# Log entry: maximum atomic spin moment and change in volume per atom of point defects in crystals that contain oxygen

Table of maximum atomic spin moment and change in volume per atom for 9 point defects in crystals that contain oxygen. The calculations were done in VASP with PBE.

```
crystal    crystal structure                                                                defect  max. spin moment of an atom (μB)  change in volume (%)
RbClO3                   R3m                                                              14.3% Sr                               0.1                −3.469
SiGeO4                   I-4  Al-doped, +2.25% biaxial strain in the (001) plane, cell of 24 atoms                               0.2                 3.038
AlCuSnO4                Imma                                                               12.5% N                               0.3                −0.374
Li2CuW2O8                P-1                                                               6.25% N                               0.4                −0.123
MgZn3O4                P-43m                                                              8.33% Cu                               0.6                −0.288
Ti3MnO8               P6_3mc                                            Ta-doped, cell of 24 atoms                               3.6                 4.377
CdFeO2                  R-3m                                                               12.5% N                               3.7                −0.046
NiO                   I4/mmm                     6.25% Fe, +2.4% biaxial strain in the (001) plane                               3.8                 0.536
YFe3B4O12                R32                                            Co-doped, cell of 40 atoms                               4.1                −1.742
```

Sorting by change in volume per atom leaves the maximum atomic spin moment column without any clear trend. The change in volume per atom of Ta-doped Ti3MnO8 is largest in the table at 4.377 %, while that of RbClO3 with 14.3% Sr is smallest at −3.469 %.